The table below lists the ionisation energy, electron affinity and band gap of 12 films that contain chlorine, all calculated with LDA in GPAW. Before these calculations, the structures had been relaxed with r2SCAN.

```
crystal           crystal structure    film  ionisation energy (eV)  electron affinity (eV)  band gap (eV)
CsClO4(001)                   F-43m   4.0 Å                     7.1                     1.6            5.5
KClO3(11-20)                    R3m  17.1 Å                     6.5                     1.3            5.2
CaCl2(001)                     Pnnm  10.3 Å                     6.9                     2.2            4.8
PbCl2(010)                     Pnma   9.0 Å                     7.3                     4.0            3.4
CsTlICl(110)                   P4mm  13.7 Å                     5.2                     2.4            2.9
ZrBN2Cl(100)                  I-4m2   7.8 Å                     6.7                     4.4            2.3
CdCl2(001)                     Pnnm   9.7 Å                     7.5                     5.4            2.2
InCl(100)                      Cmcm   8.6 Å                     5.5                     3.8            1.7
Cd2PCl(11-20)                  P3m1   6.4 Å                     5.6                     4.6            1.0
AgCl(001)                 rock salt  21.8 Å                     5.7                     5.1            0.7
YH2Cl(11-20)                 P6/mmm  15.2 Å                     4.7                     4.0            0.6
Ba2TlPCl2(11-20)              P-6m2   8.9 Å                     3.1                     2.7            0.4
```

No crystal in the table exceeds the band gap of CsClO4(001), at 5.5 eV, and none falls below that of Ba2TlPCl2(11-20), at 0.4 eV. Here ionisation energy and band gap go hand in hand. Where the ionisation energy is higher, the band gap is usually larger too.

Compare CdCl2(001) with KClO3(11-20). CdCl2(001) has a higher ionisation energy, 7.5 eV against 6.5 eV, and still its band gap, at 2.2 eV, is smaller than that of KClO3(11-20), at 5.2 eV. The comparison of AgCl(001) with CsTlICl(110) also goes against the trend. The ionisation energy of AgCl(001) is higher (5.7 eV versus 5.2 eV), while its band gap (0.7 eV) is smaller than that of CsTlICl(110) (2.9 eV).